The table below lists the electron affinity and ionisation energy of 9 sheets that contain tellurium, all calculated with optB88-vdW in CP2K. Note for reference: the atomic positions and cells were relaxed with PBE+D3(BJ) before these calculations were run.

```
crystal           form  electron affinity (eV)  ionisation energy (eV)
WMoTe4    single layer                   3.024                    4.20
GaTe      single layer                   3.362                    4.61
As2Te3    single layer                   4.088                    4.80
Nb4SiTe4  single layer                   4.939                    5.00
MoTeSe    single layer                   3.752                    5.09
BiSbTe2S  single layer                   4.406                    5.32
GaInTeSe      2 layers                   4.516                    5.34
MoTeS         2 layers                   5.213                    6.09
CdMoTeO6      2 layers                   5.175                    8.28
```

For the electron affinity, the extremes are MoTeS (5.213 eV) and WMoTe4 (3.024 eV), the former being the largest and the latter the smallest. The electron affinity and the ionisation energy tend to rise together: a larger electron affinity mostly goes with a higher ionisation energy. One case running against this is Nb4SiTe4, whose electron affinity (4.939 eV) exceeds that of BiSbTe2S (4.406 eV) while its ionisation energy (5.00 eV) is lower than that of BiSbTe2S (5.32 eV).